Calculated shear modulus, mean nearest-neighbour distance and bulk modulus of 18 crystals of space group Cm (Stillinger-Weber, LAMMPS 22 Jul 2025).

```
crystal       shear modulus (GPa)  mean nearest-neighbour distance (Å)  bulk modulus (GPa)
ZnCd3Hg4Te8                 17.23                                2.758                43.9
Hg10TeSe8S                  18.51                                2.621                51.8
Cd3HgTe3S                   21.03                                2.670                46.5
Cd3Hg2Te3S2                 21.73                                2.632                49.6
Zn2Hg3Se2S3                 22.07                                2.432                66.3
Hg4SeS3                     22.70                                2.547                63.8
Zn3HgSe4                    27.29                                2.473                67.1
Cd3TeSeS                    28.69                                2.597                51.2
Cd3Hg3Se2S4                 29.46                                2.545                60.4
Zn4Cd2Te3S3                 30.27                                2.474                70.7
ZnCd3TeSe2S                 30.32                                2.520                57.2
Zn2Cd2HgSeS4                34.02                                2.436                69.6
Zn4TeSeS2                   34.73                                2.413                84.7
Zn4CdSe2S3                  34.85                                2.394                77.2
Zn2Cd3Se3S2                 34.99                                2.454                65.1
Zn5CdTeSe3S2                35.01                                2.438                79.0
Cd4HgS5                     37.70                                2.527                62.5
Cd5SeS4                     39.25                                2.534                59.5
```

In most cases a crystal with a higher bulk modulus has a smaller mean nearest-neighbour distance. Hg4SeS3 is an exception: its bulk modulus is higher than that of ZnCd3TeSe2S (63.8 GPa against 57.2 GPa), yet its mean nearest-neighbour distance is larger (2.547 Å against 2.520 Å). The mean nearest-neighbour distance ranges from 2.394 Å for Zn4CdSe2S3 to 2.758 Å for ZnCd3Hg4Te8.

Calculations of this kind cannot tell whether each crystal can be made, and some of them exist only on paper.